## A table of crystals that contain boron and their minimum direct gap, formation energy and elastic constant C44

This table covers 6 crystals that contain boron. Its columns show the minimum direct gap, formation energy and elastic constant C44. Each value is the result of a calculation with WC, done in GPAW 26.7.0.

```
crystal,minimum direct gap (eV),formation energy (eV/atom),C44 (GPa)
AlGaB2As4 (P-42m),0.610,-0.0014,75.12
GaBP2 (P-4m2),0.620,-0.1836,95.98
BP (zinc blende),3.404,-0.4463,187.70
AlB2AsP2 (I-4m2),0.576,-0.1819,98.98
BP (wurtzite),2.719,-0.4359,134.01
GaB3P4 (P-43m),0.235,-0.2023,123.83
```

The elastic constant C44 ranges from 75.12 GPa for AlGaB2As4 up to 187.70 GPa for BP (zinc blende). As a rule, the formation energy goes down as the elastic constant C44 goes up. It is a tendency, not a law. Not every crystal fits. AlB2AsP2 has a higher elastic constant C44 than GaBP2, 98.98 GPa against 95.98 GPa. Yet its formation energy is higher, -0.1819 eV/atom against -0.1836 eV/atom. 3 crystals in the table contain gallium. Their mean elastic constant C44 is 98.31 GPa. For the rest, it is 140.23 GPa.